For 7 point defects in crystals that contain yttrium, the defect formation energy, outward shift of the neighbours and maximum shift of a host atom given below were obtained from PBEsol calculations performed in the unnamed code.

```
crystal   crystal structure                                            defect  defect formation energy (eV)  mean outward shift of neighbours (Å)  max. shift of a host atom (Å)
Y2CN2O2            P6_3/mmc                       C vacancy, cell of 41 atoms                         3.478                                  -0.6                            0.6
Y2Sc2Si3              P-6m2         Y vacancy (3-fold site), cell of 27 atoms                         3.641                                  -0.3                            0.3
TbYGa4               P6/mmm                      Ga vacancy, cell of 23 atoms                         1.805                                  -0.2                            0.2
YC6                P6_3/mmc                       Y vacancy, cell of 41 atoms                         0.294                                  -0.1                            0.1
YAlIn2O6                 R3                In-on-Y antisite, cell of 40 atoms                         4.877                                   0.0                            0.1
LaLuY2O6               P3m1  La-on-Y antisite (4-fold site), cell of 30 atoms                         0.563                                   0.1                            0.1
YScInN3                P3m1        In vacancy (site 2 of 2), cell of 35 atoms                         5.268                                   0.1                            0.1
```

Across the table, maximum shift of a host atom and outward shift of the neighbours tend to run in opposite directions: crystals with a larger maximum shift of a host atom mostly have a smaller outward shift of the neighbours. The defects considered carry no charge, and the energies refer to exchange of atoms with the pure elements.